Calculated values, LDA in GPAW: band gap and effective electron mass for 11 crystals of four elements, one row per crystal. I used structures relaxed beforehand with PBEsol.

```
crystal      structure  band gap (eV)  electron mass (mₑ)
CsRbMg2F6       P4/mmm            6.9                0.44
RbNaMg2F6       P4/mmm            6.4                0.52
AlGaPbO4            Cc            3.7                1.04
Li2TaSbO6           R3            3.1                0.71
Cs4HfGeCl12       R-3m            2.4                1.01
AlGaCu2O4        P-3m1            1.4                0.54
ZrSi2GeO8         P2/m            1.4                0.73
ZrSi2GeO8        I-4m2            1.3                0.37
Ba2ScTaO6         Pmm2            1.1                0.48
ZnCd2Sn3O6          Cm            1.0                0.19
KLiNb2Se4        P-3m1            0.6                0.79
```

AlGaPbO4 has the largest effective electron mass in the table (1.04 mₑ), and ZnCd2Sn3O6 has the smallest effective electron mass (0.19 mₑ). Sorting by the band gap does not bring the effective electron mass into any recognisable order.